### Band gap and maximum zone-centre phonon frequency without LO shift for a set of crystals that contain oxygen

Below are the band gap and maximum zone-centre phonon frequency without LO shift for 9 crystals that contain oxygen, calculated with PBEsol as implemented in the unnamed code. Unlike the other columns, the mean atomic mass is simply worked out from the formula.

| crystal | band gap (eV) | mean atomic mass (u) | max. phonon at Γ, no LO shift (cm⁻¹) |
|---|---|---|---|
| SrZnTeO (Cmcm) | 0.6 | 74.1 | 625 |
| HfTiPb2O6 (Fm-3m) | 2.4 | 73.7 | 826 |
| HfTi2Pb3O9 (Pmm2) | 2.1 | 69.3 | 722 |
| NbRu2PbO6 (P4/mmm) | 0.0 | 59.8 | 734 |
| KTaO3 (R-3) | 4.6 | 53.6 | 776 |
| Sr2HfTiO6 (Pmm2) | 2.5 | 49.8 | 777 |
| Sr2MnO3 (Immm) | 0.0 | 46.4 | 538 |
| KScSn2O6 (P4/mmm) | 1.5 | 41.7 | 819 |
| CaSO4 (Cmcm) | 6.1 | 22.7 | 1126 |

Splitting the table, the 3 crystals that contain strontium come to a mean band gap of 1.0 eV, and the others to 2.8 eV. There is a general tendency for the maximum zone-centre phonon frequency without LO shift to be higher where the band gap is larger, with some exceptions. The trend breaks for KTaO3 relative to HfTiPb2O6, where a larger band gap (4.6 eV rather than 2.4 eV) comes with a maximum zone-centre phonon frequency without LO shift that is lower, namely 776 cm⁻¹ rather than 826 cm⁻¹. Whether all of these crystals can actually be made is not something these calculations can answer, and some have so far existed only on paper.